This table covers 18 crystals that contain fluorine. It gives their band gaps, calculated with r2SCAN. The program was VASP 6.6.1. A relaxation with PBEsol preceded these calculations. The mean atomic mass is not a calculated result. It follows from the formula.

```
crystal                   mean atomic mass (u)  band gap (eV)
AgHg2F3 (P-3m1)                             94            0.0
BaMnSbF (P4/nmm)                            83            0.0
BaCdPF (P4/nmm)                             75            1.4
NbSe2F (Amm2)                               67            0.0
TlNiAgF4 (I4mm)                             64            2.3
Li2YTe2F (Cmmm)                             63            0.8
Cs2NiF6 (Fm-3m)                             49            2.3
CsRbMnF6 (F-43m)                            43            3.6
Sr2MnGaO5F (Pmmm)                           40            0.0
Ni2NF (P-4m2)                               38            0.0
LiAg2F6 (P321)                              37            0.0
KYF4 (R-3m)                                 34            8.0
NaSbF6 (Fm-3m)                              32            5.8
MnNiF4 (Cmmm)                               32            1.7
Na2ScAgF6 (Fm-3m)                           31            2.3
KCaF3 (cubic perovskite)                    27            7.1
NaBF4 (Cmcm)                                18            9.0
Na2Li3F5 (I4/mmm)                           16            7.9
```

- The mean atomic mass and the band gap tend to move in opposite directions. A higher mean atomic mass usually comes with a smaller band gap.
- Not every pair fits. For TlNiAgF4 the mean atomic mass is 64 u and the band gap is 2.3 eV. For LiAg2F6 they are 37 u and 0.0 eV. The band gap of TlNiAgF4 is larger, although its mean atomic mass is higher.
- BaCdPF is also an exception. Its mean atomic mass is higher than that of Sr2MnGaO5F, 75 u against 40 u. Yet its band gap is larger: 1.4 eV against 0.0 eV.
- Crystals that contain sodium: 4 entries, mean band gap 6.2 eV. All others: mean band gap 1.9 eV.